The table lists the mean nearest-neighbour distance and Young's modulus of 12 crystals of space group Pm-3m, calculated with SevenNet-l3i5 in SevenNet.

```json
[
  {"crystal": "CoNi3Cu8", "mean nearest-neighbour distance (Å)": 2.3540, "Young's modulus (GPa)": 6},
  {"crystal": "Li12Ag3Hg", "mean nearest-neighbour distance (Å)": 2.7943, "Young's modulus (GPa)": 16},
  {"crystal": "Sr3SnO", "mean nearest-neighbour distance (Å)": 2.8059, "Young's modulus (GPa)": 49},
  {"crystal": "La3ScO", "mean nearest-neighbour distance (Å)": 2.7578, "Young's modulus (GPa)": 52},
  {"crystal": "Mg4N", "mean nearest-neighbour distance (Å)": 2.3608, "Young's modulus (GPa)": 82},
  {"crystal": "Y4PSe3", "mean nearest-neighbour distance (Å)": 2.8762, "Young's modulus (GPa)": 86},
  {"crystal": "Mg3ZnSe4", "mean nearest-neighbour distance (Å)": 2.7393, "Young's modulus (GPa)": 86},
  {"crystal": "Mg3ZnS4", "mean nearest-neighbour distance (Å)": 2.6037, "Young's modulus (GPa)": 102},
  {"crystal": "MgCd3O4", "mean nearest-neighbour distance (Å)": 2.3462, "Young's modulus (GPa)": 133},
  {"crystal": "TiV3N4", "mean nearest-neighbour distance (Å)": 2.0810, "Young's modulus (GPa)": 157},
  {"crystal": "Mg3ZnO4", "mean nearest-neighbour distance (Å)": 2.1393, "Young's modulus (GPa)": 230},
  {"crystal": "CeZr3O8", "mean nearest-neighbour distance (Å)": 2.2519, "Young's modulus (GPa)": 234}
]
```

Of all entries, CeZr3O8 has the highest Young's modulus and CoNi3Cu8 the lowest: 234 GPa and 6 GPa. Crystals with a larger mean nearest-neighbour distance mostly have a lower Young's modulus. Counterexample: Y4PSe3 and CoNi3Cu8. Mean nearest-neighbour distance: 2.8762 Å and 2.3540 Å. Young's modulus: 86 GPa and 6 GPa. So Y4PSe3 has the larger mean nearest-neighbour distance and yet the higher Young's modulus.